Listed: 9 crystals that contain titanium, with their net spin moment per atom and density of states near the Fermi level from PBEsol calculations in FLEUR. Structural relaxation was done separately, with LDA.

| crystal | net moment per atom (μB) | DOS within 0.2 eV of the Fermi level (states/eV per atom) |
|---|---|---|
| HfTiVO6 (P3m1) | 0.1 | 0.306 |
| NaTiSeS (Pmm2) | 0.2 | 0.657 |
| TiClF (P6_3/mmc) | 0.3 | 0.639 |
| TiFeNiRe (P4mm) | 0.3 | 1.178 |
| TiFeIrRe (P4mm) | 0.4 | 0.741 |
| TiFeRhRe (P4mm) | 0.4 | 0.820 |
| TiCo2Sn (Heusler) | 0.5 | 0.486 |
| TiFeCoRe (P4mm) | 0.6 | 1.237 |
| TiMn2AuO4 (Pmmm) | 1.2 | 0.213 |

The highest density of states near the Fermi level belongs to TiFeCoRe, at 1.237 states/eV per atom. The lowest belongs to TiMn2AuO4, at 0.213 states/eV per atom. Net spin moment per atom and density of states near the Fermi level appear unrelated in these data. For the 4 crystals that contain rhenium, the density of states near the Fermi level averages 0.994 states/eV per atom. For the remaining crystals it averages 0.460 states/eV per atom. Down the group, the density of states near the Fermi level falls throughout: TiFeCoRe 1.237 states/eV per atom, TiFeRhRe 0.820 states/eV per atom, TiFeIrRe 0.741 states/eV per atom.